## Crystals that contain magnesium and their mean nearest-neighbour distance, formation energy, density and band gap

Here we have 13 crystals that contain magnesium, and for each one the table lists the mean nearest-neighbour distance, formation energy, density and band gap, which we calculated with r2SCAN in VASP 6.6.1.

\begin{tabular}{lrrrrr}
\hline
crystal & structure & mean nearest-neighbour distance (Å) & formation energy (eV/atom) & density (g/cm³) & band gap (eV) \\
\hline
Mg2AlGaAu4 & P-6m2 & 2.700 & -0.50 & 10.798 & 0.00 \\
Lu2MgO4 & I4/mmm & 2.003 & -3.35 & 9.054 & 3.90 \\
MgTlBi & P4/nmm & 3.118 & -0.21 & 7.772 & 0.20 \\
MgMoN2 & P6\_3/mmc & 2.127 & -1.12 & 6.379 & 0.86 \\
Mg3CdTe2Se2 & Pmmm & 2.862 & -0.98 & 5.162 & 0.61 \\
Mg6Te5Se & Cmmm & 2.869 & -1.04 & 4.708 & 1.06 \\
MgTiO3 & Cm & 1.936 & -3.16 & 4.061 & 2.96 \\
MgCdS2O8 & Amm2 & 1.581 & -1.83 & 3.872 & 4.59 \\
MgZn2As2P4 & P-42m & 2.472 & 0.01 & 3.772 & 0.00 \\
Mg2GeO4 & I-42d & 1.829 & -2.53 & 3.615 & 3.91 \\
Li2MgIn & Heusler & 2.876 & -0.28 & 3.470 & 0.00 \\
MgZn3Cl8 & Immm & 2.418 & -1.48 & 3.288 & 3.71 \\
Mg2AsI & R3m & 2.604 & -0.80 & 3.252 & 1.23 \\
\hline
\end{tabular}

A crystal with a larger band gap here usually has a lower formation energy, though it isn't a strict rule. Against the trend, MgTlBi has a larger band gap than Mg2AlGaAu4, 0.20 eV against 0.00 eV, and a formation energy that is higher, -0.21 eV/atom against -0.50 eV/atom.

There is another exception in MgCdS2O8 and Lu2MgO4. Of the two, MgCdS2O8 has the larger band gap, 4.59 eV against 3.90 eV, yet its formation energy is higher than that of Lu2MgO4: -1.83 eV/atom compared with -3.35 eV/atom. The 4 crystals that contain oxygen have a mean formation energy of -2.72 eV/atom, and the rest have one of -0.71 eV/atom. The formation energy spans from -3.35 eV/atom for Lu2MgO4 up to 0.01 eV/atom for MgZn2As2P4.